For 11 crystals of two elements, we calculated the mean nearest-neighbour distance and maximum zone-centre phonon frequency without LO shift with rev-vdW-DF2, using CP2K, and the results are collected in the table below.

```
crystal             mean nearest-neighbour distance (Å)  max. phonon at Γ, no LO shift (cm⁻¹)
Bi2Te3 (R-3m)                                    3.1576                                138.44
YSb (rock salt)                                  3.0994                                162.18
Ir3Pb (Cu3Au type)                               2.8650                                162.03
TaAl (Cmmm)                                      2.8207                                302.18
PtTe2 (CdI2 type)                                2.7447                                164.47
TiW (P2_1/m)                                     2.7118                                256.85
B2Te5 (I4/m)                                     2.4257                                598.82
SiGe3 (C2/m)                                     2.4205                                438.88
Cu3As (ReO3 type)                                2.3083                                316.31
CdO (wurtzite)                                   2.2203                                437.91
WN (WC type)                                     2.1925                                471.15
```

The values of the mean nearest-neighbour distance span from 2.1925 Å, found for WN, to 3.1576 Å, found for Bi2Te3. In general, the maximum zone-centre phonon frequency without LO shift is lower where the mean nearest-neighbour distance is larger, although the trend is not strict. The trend does not hold for B2Te5 and CdO. Although the mean nearest-neighbour distance of B2Te5, 2.4257 Å, is larger than that of CdO, 2.2203 Å, its maximum zone-centre phonon frequency without LO shift is higher, at 598.82 cm⁻¹ against 437.91 cm⁻¹.